**Films that contain oxygen: calculated band gap and ionisation energy**

The band gap and ionisation energy of 11 films that contain oxygen are tabulated below. I obtained them from calculations with PBE0@PBE, carried out in GPAW. Structural relaxation was done separately, with PBE, before the calculations reported here.

```
crystal	crystal structure	film	band gap (eV)	ionisation energy (eV)
GeSnO4(100)	Cmmm	13.1 Å	2.9	9.7
MgZnO2(11-20)	R3m	9.8 Å	4.3	7.4
TaAlO4(001)	C2/m	12.4 Å	6.5	8.5
GeO2(010)	Pbcn	10.8 Å	3.6	9.5
In2O3(0001)	R-3c	9.8 Å	3.3	8.0
NaSbO3(10-11)	R-3	4.5 Å	4.8	8.1
Al2O3(0001)	R-3c	4.4 Å	5.8	7.3
Ga2O3(0001)	R-3c	6.8 Å	5.2	8.8
Zn3CdO4(10-10)	–	11 Å, Cd at the surface	2.6	6.9
Sr2HfO4(010)	Pbam	5.2 Å	4.6	5.7
ZnBe3O4(010)	Amm2	6.8 Å	2.8	6.1
```

The ionisation energy ranges from 5.7 eV for Sr2HfO4(010) to 9.7 eV for GeSnO4(100). Ionisation energy and band gap do not appear to be related in any obvious way here. Taking only the 3 crystals that contain zinc, I get a mean ionisation energy of 6.8 eV, compared with 8.2 eV for all other entries.